Below, the outward shift of the neighbours and maximum shift of a host atom of 18 point defects in crystals that contain cadmium are shown. These values were obtained from PET-OMat-S calculations in UPET 0.3.1.

| crystal | crystal structure | defect | mean outward shift of neighbours (Å) | max. shift of a host atom (Å) |
|---|---|---|---|---|
| Zn3CdSe2S2 | P3m1 | Zn vacancy (site 1 of 3), cell of 31 atoms | -0.062 | 0.1 |
| CdSe | wurtzite | Cd vacancy, cell of 35 atoms | -0.163 | 0.2 |
| MgCd3SeS3 | R3m | Se-on-S antisite (next to 1 Cd and 3 Mg), cell of 32 atoms | 0.081 | 0.1 |
| CdZnS2 | P-4m2 | Cd-on-S antisite, cell of 32 atoms | 0.141 | 0.6 |
| Cd2Hg2SeS3 | R3m | Cd vacancy (next to 1 S and 3 Se), cell of 31 atoms | -0.177 | 0.2 |
| Sr5CdO6 | Pmmm | Sr vacancy (site 3 of 3), cell of 23 atoms | 0.189 | 0.2 |
| ZnCd2SeS2 | P3m1 | S vacancy (site 3 of 4), cell of 35 atoms | 0.088 | 0.9 |
| Zr5CdPb3 | P6_3/mcm | Cd vacancy, cell of 35 atoms | -0.097 | 0.1 |
| Cd4TeSe2S | P3m1 | Cd-on-Se antisite (site 2 of 2), cell of 32 atoms | 0.204 | 0.5 |
| Cd2SeS | P3m1 | S vacancy (site 3 of 3), cell of 35 atoms | -0.273 | 0.9 |
| CdNi3O4 | Pm-3m | Cd vacancy, cell of 31 atoms | 0.013 | 0.1 |
| Cd4Hg2TeS5 | Cm | Cd vacancy (site 1 of 4), cell of 23 atoms | -0.040 | 0.2 |
| Zn3Cd2Te4Se | R3m | Te vacancy (site 4 of 4), cell of 29 atoms | -0.032 | 1.3 |
| Cd3SeS2 | P3m1 | S vacancy (site 1 of 4), cell of 35 atoms | -0.267 | 0.8 |
| GaInCdO4 | R3m | O vacancy (next to 3 Ga), cell of 27 atoms | -0.002 | 0.1 |
| CdTe | zinc blende | Te vacancy, cell of 31 atoms | -0.108 | 0.9 |
| ZnCdO2 | P3m1 | Cd vacancy, cell of 35 atoms | 0.087 | 0.3 |
| Cd4SeS3 | P3m1 | S vacancy (site 3 of 3), cell of 31 atoms | -0.200 | 0.7 |

Of all entries, the outward shift of the neighbours of the Cd-on-Se antisite in Cd4TeSe2S is largest (0.204 Å). That of the S vacancy in Cd2SeS is smallest (-0.273 Å). For these crystals, the outward shift of the neighbours cannot be told from the maximum shift of a host atom. No clear relation is found.